Films with (001) faces: work function, net spin moment per atom and surface energy

We ran PBEsol calculations in Quantum ESPRESSO 7.5 on 14 films with (001) faces, and the table shows the resulting work function, net spin moment per atom and surface energy.

```
crystal,crystal structure,film,work function (eV),net moment per atom (μB),surface energy (J/m²)
Fe2MoB4(001),Immm,12.5 Å,4.710,0.32,2.74
Co5Pt(001),P2/m,12.2 Å,5.202,1.53,2.70
CoPt(001),C2/m,17.7 Å,5.310,1.15,2.38
CoCu(001),Pmmn,5.0 Å,4.437,0.78,2.14
TiAu2(001),I4/mmm,12.7 Å,5.245,0.13,1.98
Ni2Pd(001),C2/c,10.5 Å,5.175,0.60,1.95
MnAu2(001),I4/mmm,12.9 Å,4.914,1.38,1.63
NiAu(001),C2/m,4.3 Å,5.373,0.28,1.59
LaMnSi2(001),Cmcm,8.0 Å,3.701,0.56,1.56
MnGa(001),P2_13,4.7 Å,4.608,1.30,1.40
VO2(001),Pnma,12.6 Å,4.541,0.33,1.10
Sr2VO4(001),I4/mmm,18.9 Å,1.823,0.10,0.69
MnO(001),rock salt,17.4 Å,3.051,2.29,0.63
MnS2(001),Fd-3m,9.3 Å,5.568,0.89,0.59
```

Knowing the net spin moment per atom of a crystal here does not tell you much about its work function, since the two are not related in any obvious way. Looking at the net spin moment per atom, the values span from 0.10 μB for Sr2VO4(001) to 2.29 μB for MnO(001). Averaged over the 5 crystals that contain manganese, the net spin moment per atom is 1.28 μB, compared with 0.58 μB for the rest.